Crystals of four elements: effective hole mass, band gap and effective electron mass

This section reports calculated effective hole mass, band gap and effective electron mass for 11 crystals of four elements. All values come from PBE+D3(BJ) calculations carried out in VASP. Prior to these calculations, all structures had been relaxed using PBEsol.

| crystal | structure | hole mass (mₑ) | band gap (eV) | electron mass (mₑ) |
|---|---|---|---|---|
| CsCSN | Pnma | 4.26 | 4.3 | 0.90 |
| BaSn2PbO6 | Amm2 | 1.43 | 1.2 | 0.24 |
| MgAg2SiS4 | I-4 | 1.12 | 1.8 | 0.23 |
| LaLuAl2O6 | P4/nbm | 1.10 | 3.6 | 0.66 |
| LaAl2BiO6 | P4/nbm | 1.03 | 3.0 | 0.59 |
| LiAgCS3 | Cc | 1.02 | 1.0 | 2.00 |
| Zn5CdSe2S4 | Cm | 0.36 | 1.5 | 0.14 |
| Al3SbAsP | Pmm2 | 0.32 | 0.7 | 0.24 |
| AlInHgTe4 | I-4 | 0.20 | 1.0 | 0.10 |
| ZnCdTeSe | Pmm2 | 0.17 | 0.7 | 0.07 |
| AlGa4SbAs4 | I-4m2 | 0.09 | 0.4 | 0.03 |

The band gap ranges from 0.4 eV for AlGa4SbAs4 up to 4.3 eV for CsCSN. Taken as a whole, the table suggests that a larger effective hole mass usually accompanies a larger band gap. One departure from the trend involves LaAl2BiO6 and BaSn2PbO6. The band gap is 3.0 eV for LaAl2BiO6 and 1.2 eV for BaSn2PbO6, whereas the effective hole mass is 1.03 mₑ and 1.43 mₑ respectively, so the effective hole mass of LaAl2BiO6 is smaller despite its larger band gap. If the table is divided according to whether the crystals contain oxygen, the 3 that do have a mean band gap of 2.6 eV and the rest 1.4 eV.